The table below lists 10 point defects in crystals that contain antimony with their defect formation energy and maximum shift of a host atom, all calculated with PET-OMat-S in UPET.

\begin{tabular}{lrrrr}
\hline
crystal & crystal structure & defect & defect formation energy (eV) & max. shift of a host atom (Å) \\
\hline
Al6SbAs5 & P3m1 & As interstitial, cell of 37 atoms & 2.59 & 0.9 \\
LiMgSb & half-Heusler & Li vacancy, cell of 23 atoms & 0.51 & 0.5 \\
LaSb2 & Cmce & H interstitial, cell of 25 atoms & 0.38 & 0.5 \\
GaBSb2 & R3m & Ga-on-B antisite, cell of 28 atoms & -1.62 & 0.3 \\
RuSb2 & Pnnm & Ru-on-Sb antisite, +0.8\% biaxial strain in the (001) plane, cell of 24 atoms & 2.71 & 0.3 \\
Al5InSb6 & Pm & Al interstitial, cell of 25 atoms & 1.92 & 0.2 \\
Al6SbAs3P2 & Cm & Sb-on-P antisite, cell of 36 atoms & 1.22 & 0.2 \\
Mg3Sb2 & C2/m & Sb interstitial, −2\% biaxial strain in the (10-10) plane, cell of 31 atoms & 2.73 & 0.2 \\
Al5In3Sb8 & Pm & Al-on-Sb antisite (site 8 of 8), cell of 32 atoms & 1.52 & 0.2 \\
LiSb & P4/mmm & H interstitial, cell of 33 atoms & 0.74 & 0.1 \\
\hline
\end{tabular}

The Sb interstitial in Mg3Sb2 has the highest defect formation energy in the table at 2.73 eV, and the Ga-on-B antisite in GaBSb2 the lowest defect formation energy at -1.62 eV. I could not find a consistent link between the defect formation energy and the maximum shift of a host atom in these data.